For this exercise I calculated the volume per atom and density of 12 crystals of space group Amm2 with PBEsol, running VASP 6.6.1, and collected the results in the table below. Unlike the other columns, the mean atomic mass needs no calculation beyond the formula.

| crystal | volume per atom (Å³) | mean atomic mass (u) | density (g/cm³) |
|---|---|---|---|
| MgHg3O4 | 16.608 | 86.3 | 8.6 |
| Ba2ZrGeO6 | 13.547 | 53.5 | 6.6 |
| TaNb2V3N6 | 9.444 | 50.3 | 8.8 |
| Ba2ScTaO6 | 13.833 | 59.7 | 7.2 |
| Zn9Cd | 14.754 | 70.1 | 7.9 |
| TaW2O8 | 11.618 | 61.5 | 8.8 |
| La2YScO6 | 14.728 | 50.8 | 5.7 |
| CaTiO3 | 11.523 | 27.2 | 3.9 |
| In3Cu3Ag4 | 17.130 | 96.7 | 9.4 |
| ScPb2BiO6 | 14.561 | 76.4 | 8.7 |
| TaAl2CoNi2 | 12.534 | 68.5 | 9.1 |
| NbWO5 | 13.461 | 51.0 | 6.3 |

I see a tendency for volume per atom and mean atomic mass to go up together, with some exceptions. Among the exceptions I count La2YScO6 and TaAl2CoNi2. Here the crystal with the larger volume per atom, La2YScO6 (14.728 Å³ against 12.534 Å³), has the lower mean atomic mass (50.8 u against 68.5 u).

No crystal in the table has a volume per atom above that of In3Cu3Ag4 (17.130 Å³) or below that of TaNb2V3N6 (9.444 Å³). I find TaW2O8 and CaTiO3 nearly matched in volume per atom (11.618 Å³, 11.523 Å³), while their mean atomic mass values (61.5 u, 27.2 u) are clearly different.

Whether all of these crystals can be made is not something these calculations show. Some of them exist only on paper.